### Point defects in crystals that contain bromine: maximum gap near the Fermi level, distance to the site's neighbours and maximum atomic spin moment

The table below lists the maximum gap near the Fermi level, distance to the site's neighbours and maximum atomic spin moment of 8 point defects in crystals that contain bromine, as calculated with rev-vdW-DF2 in VASP.

```
crystal    crystal structure                      defect  max. gap near the Fermi level (eV)  mean distance to neighbours (Å)  max. spin moment of an atom (μB)
TiBr3                    R-3                    12.5% Mn                                0.91                           2.6322                              4.29
NbBr4                   C2/m                    4.17% Te                                0.66                           2.7050                              0.64
BeBr2                   Ibam                       5% Se                                3.91                           2.2043                              0.47
BiSBr                   Pnma  Se-doped, cell of 24 atoms                                1.20                           2.9431                              0.42
BrF3                  Cmc2_1                    12.5% Te                                2.12                           1.8923                              0.36
H6C6Br3N              P2_1/m   S-doped, cell of 32 atoms                                2.46                           1.7066                              0.33
BiBr3                   C2/m  Sn-doped, cell of 32 atoms                                1.53                           2.8206                              0.25
Bi2BrClO2               P4mm  Pb-doped, cell of 24 atoms                                1.99                           2.4106                              0.17
```

As a rule, though with some exceptions, the crystals with a larger distance to the site's neighbours are those with a smaller maximum gap near the Fermi level. One departure concerns Se-doped BiSBr and NbBr4 with 4.17% Te. With a distance to the site's neighbours of 2.9431 Å, Se-doped BiSBr exceeds NbBr4 with 4.17% Te (2.7050 Å), while its maximum gap near the Fermi level, at 1.20 eV, is larger than that of NbBr4 with 4.17% Te, at 0.66 eV. The comparison of Sn-doped BiBr3 with TiBr3 with 12.5% Mn likewise departs from the trend. Here Sn-doped BiBr3 exhibits the larger distance to the site's neighbours (2.8206 Å versus 2.6322 Å), yet its maximum gap near the Fermi level of 1.53 eV is larger than the 0.91 eV found for TiBr3 with 12.5% Mn. The 3 crystals that contain bismuth have a mean distance to the site's neighbours of 2.7248 Å, compared with 2.2281 Å for the remainder.